### Crystals of two elements, calculated elastic constant C44, mean nearest-neighbour distance, elastic constant C13 and transverse speed of sound

Using SevenNet with SevenNet-l3i5, we computed the elastic constant C44, mean nearest-neighbour distance, elastic constant C13 and transverse speed of sound of 8 crystals of two elements. The table gives the values.

```
crystal,structure,C44 (GPa),mean nearest-neighbour distance (Å),C13 (GPa),transverse speed of sound (km/s)
Al2O3,R-3c,127.8,1.874,108,6.050
Co2O3,R-3c,74.5,1.932,390,3.006
CrNi3,P-6m2,57.4,2.490,160,2.906
IrRu5,R32,95.5,2.672,249,2.600
La2O3,P-4m2,23.1,2.420,61,2.534
TaAs,I4_1md,72.5,2.628,146,2.455
SiSn,P3m1,19.5,2.575,41,2.227
CuI,wurtzite,12.2,2.618,28,1.552
```

The highest transverse speed of sound in the table was found for Al2O3, at 6.050 km/s. The lowest transverse speed of sound was that of CuI, at 1.552 km/s. As a tendency, a higher transverse speed of sound went with a higher elastic constant C44 in this table.

An exception to this was found in Co2O3 compared with IrRu5: 3.006 km/s against 2.600 km/s for the transverse speed of sound, which is higher for Co2O3, but 74.5 GPa against 95.5 GPa for the elastic constant C44, which is lower for Co2O3. The mean transverse speed of sound was 3.863 km/s among the 3 crystals that contain oxygen and 2.348 km/s among the rest.